We calculated the band gap, electron affinity and ionisation energy of 17 films that contain silicon. The method was PBE, and the program was GPAW 26.7.0.

| crystal | crystal structure | film | band gap (eV) | electron affinity (eV) | ionisation energy (eV) |
|---|---|---|---|---|---|
| SiO2(100) | – | 8 Å, O at the surface | 5.5 | 2.49 | 7.99 |
| In2Si2O7(110) | C2/m | 10.5 Å | 2.1 | 5.14 | 7.24 |
| MgSiO3(100) | C2/m | 5.2 Å | 2.8 | 3.53 | 6.36 |
| ZnSiN2(11-20) | R3m | 6.2 Å | 1.4 | 4.23 | 5.63 |
| Si2Ge(100) | I-4m2 | 3.9 Å, H-capped | 2.1 | 2.98 | 5.06 |
| SiC(10-10) | P6_3mc | 8.0 Å, H-capped | 2.7 | 2.27 | 5.02 |
| Si2GeC(110) | Pmc2_1 | 6.0 Å | 0.4 | 4.52 | 4.91 |
| GeSiC2(110) | I-42d | 6.4 Å, H-capped | 2.6 | 2.33 | 4.90 |
| Si3C(100) | Fmm2 | 8.5 Å | 0.4 | 4.47 | 4.88 |
| MgSiN2(100) | Pna2_1 | 8.0 Å | 2.1 | 2.68 | 4.79 |
| Si2Ge3Sn(11-20) | P3m1 | 6.1 Å, H-capped | 1.4 | 3.38 | 4.75 |
| SiSn3(11-20) | R3m | 6.7 Å, H-capped | 1.0 | 3.74 | 4.74 |
| Si2Sn(11-20) | P-3m1 | 8.3 Å, H-capped | 1.3 | 3.48 | 4.73 |
| Si3Ge4C(11-20) | P3m1 | 9.5 Å | 0.3 | 4.45 | 4.72 |
| SiGe(010) | Imm2 | 17.8 Å, H-capped | 0.9 | 3.61 | 4.47 |
| SiGe2(100) | C2/m | 18.0 Å, H-capped | 0.7 | 3.66 | 4.38 |
| TiSiC2(11-20) | P3m1 | 9.7 Å | 0.9 | 3.26 | 4.21 |

As a rule, the electron affinity is smaller where the band gap is larger. The rule does not always hold. SiGe(010) and In2Si2O7(110) are a counterexample. With 2.1 eV against 0.9 eV, In2Si2O7(110) has the larger band gap. But its electron affinity is larger: 5.14 eV, against 3.61 eV for SiGe(010). Compare MgSiO3(100) with Si2Ge(100) as well. Their band gaps are 2.8 eV and 2.1 eV, so the band gap of MgSiO3(100) is larger. Their electron affinities are 3.53 eV and 2.98 eV. The electron affinity of MgSiO3(100) is thus larger, which again goes against the trend. In2Si2O7(110) has the largest electron affinity in the table, 5.14 eV. SiC(10-10) has the smallest, 2.27 eV.